The following values of elastic constant C13 and longitudinal speed of sound were obtained by calculation for 16 crystals that contain aluminium. All calculations used PBEsol as implemented in VASP.

| crystal | structure | C13 (GPa) | longitudinal speed of sound (km/s) |
|---|---|---|---|
| AlAgCl4 | P-42c | 9 | 2.067 |
| AlInBi2 | P-4m2 | 31 | 3.052 |
| AlInBiP | P3m1 | 27 | 3.889 |
| InAlSb2 | R3m | 27 | 4.004 |
| AlIn2SbAs2 | P3m1 | 31 | 4.123 |
| AlIn2AsP2 | P3m1 | 39 | 5.029 |
| Al5Sb3P2 | R3m | 34 | 5.410 |
| TiAlCoCu | P4mm | 136 | 6.265 |
| AlBAs2 | P-4m2 | 63 | 6.417 |
| AlGa3P4 | R3m | 42 | 6.449 |
| Al3NiCu | P-3m1 | 56 | 7.100 |
| LaYAl2O6 | P-3m1 | 146 | 7.122 |
| NbAlMoC | P-6m2 | 140 | 7.266 |
| LuAl3O6 | R3 | 103 | 7.510 |
| ScAl2InN4 | I-4 | 144 | 7.651 |
| MgAl2GeN4 | I-4 | 145 | 9.051 |

Among these crystals the longitudinal speed of sound is highest for MgAl2GeN4 (9.051 km/s) and lowest for AlAgCl4 (2.067 km/s). A higher elastic constant C13 mostly goes together with a higher longitudinal speed of sound in this table.

Against the tendency, TiAlCoCu shows a higher elastic constant C13 than Al3NiCu (136 GPa against 56 GPa) together with a lower longitudinal speed of sound (6.265 km/s against 7.100 km/s). A mean longitudinal speed of sound of 4.625 km/s is found for the 6 crystals that contain indium, and one of 6.466 km/s for the others.